The bulk modulus, minimum optical phonon frequency, elastic constant C13 and elastic constant C33 of crystals that contain phosphorus

For 6 crystals that contain phosphorus, the bulk modulus, minimum optical phonon frequency, elastic constant C13 and elastic constant C33 were calculated with RPBE using SIESTA and are given below.

```
crystal    structure  bulk modulus (GPa)  min. optical phonon at Γ (cm⁻¹)  C13 (GPa)  C33 (GPa)
B2PN            P3m1                 204                           277.20         48     629.61
Al2PN           P3m1                 103                           146.03         54     235.03
AlGaInP3        P3m1                  67                            61.67         33     140.26
YPbPS         P4/mmm                  65                            62.99         20     139.97
In2AsP          P3m1                  49                            37.83         24      99.82
RbPb2PBr2      P-6m2                  25                            29.09         16      54.02
```

The crystals stand in the same order by elastic constant C33 as by bulk modulus, without exception. With 204 GPa, B2PN shows the highest bulk modulus. RbPb2PBr2 shows the lowest, with 25 GPa.